**Density of states near the Fermi level, mean nearest-neighbour distance and surface energy for a set of films that contain silicon**

The density of states near the Fermi level, mean nearest-neighbour distance and surface energy of 9 films that contain silicon were computed with r2SCAN in the unnamed plane-wave code. The table collects the results.

```
crystal        crystal structure   film  DOS within 0.2 eV of the Fermi level (states/eV per atom)  mean nearest-neighbour distance (Å)  surface energy (J/m²)
TiNiSi(001)                 Pnma  3.5 Å                                                       0.98                                2.321                  2.489
Hf3Si2(101)               P4/mbm  6.4 Å                                                       0.81                                2.597                  2.500
ZrNi2Si2(100)             I4/mmm  5.6 Å                                                       0.73                                2.330                  2.399
ZrTiSi4(010)                Amm2  7.2 Å                                                       0.64                                2.485                  2.024
ZrSi(100)                   Pnma  3.5 Å                                                       0.64                                2.554                  2.412
ThGaSi(100)                I-4m2  8.3 Å                                                       0.57                                2.643                  1.248
PtSi(001)                   Pnma  6.0 Å                                                       0.49                                2.404                  1.580
NiSi(001)                  P2_13  8.9 Å                                                       0.28                                2.307                  0.900
Si5C3(11-20)                P3m1  7.9 Å                                                       0.22                                1.840                  1.427
```

The density of states near the Fermi level ranges from 0.22 states/eV per atom for Si5C3(11-20) to 0.98 states/eV per atom for TiNiSi(001). The surface energy tends to be higher in crystals whose density of states near the Fermi level is higher. An exception is TiNiSi(001). Its density of states near the Fermi level is higher than that of Hf3Si2(101) (0.98 states/eV per atom against 0.81 states/eV per atom), but its surface energy is lower: 2.489 J/m² against 2.500 J/m².